Computed density of states near the Fermi level, mean nearest-neighbour distance, surface energy and work function in films with (0001) faces

The density of states near the Fermi level, mean nearest-neighbour distance, surface energy and work function shown below were computed for 11 films with (0001) faces using r2SCAN in VASP.

```
crystal      crystal structure    film  DOS within 0.2 eV of the Fermi level (states/eV per atom)  mean nearest-neighbour distance (Å)  surface energy (J/m²)  work function (eV)
BaPb3(0001)               R-3m  22.9 Å                                                      0.447                                 3.37                    0.4                3.02
La(0001)                   hcp  11.9 Å                                                      1.765                                 3.59                    0.7                3.27
Zr(0001)                P6/mmm   8.3 Å                                                      1.366                                 2.98                    2.2                3.33
Li(0001)                  R-3m   7.4 Å                                                      0.493                                 2.96                    0.5                3.42
ScSn3(0001)           P6_3/mmc  11.3 Å                                                      0.679                                 3.12                    0.4                3.87
NbSi2(0001)             P6_222   4.4 Å                                                      0.494                                 2.57                    2.2                4.33
Sb(0001)                  R-3m  11.0 Å                                                      0.074                                 2.93                    0.2                4.37
TaGe2(0001)             P6_222   6.7 Å                                                      0.835                                 2.63                    1.9                4.40
Hf(0001)                   hcp  15.0 Å                                                      1.009                                 3.02                    2.0                4.48
Ni3Sn(0001)           P6_3/mmc   6.3 Å                                                      1.208                                 2.53                    1.6                4.75
Ru(0001)                   hcp  10.7 Å                                                      1.106                                 2.59                    2.8                4.92
```

Crystals with a larger work function tend to have a smaller mean nearest-neighbour distance. Not every pair follows this pattern. Although Hf(0001) has a larger work function than NbSi2(0001), 4.48 eV versus 4.33 eV, its mean nearest-neighbour distance of 3.02 Å is larger than that of NbSi2(0001), which is 2.57 Å. At one end of the range stands La(0001), with a mean nearest-neighbour distance of 3.59 Å, and at the other Ni3Sn(0001), with 2.53 Å.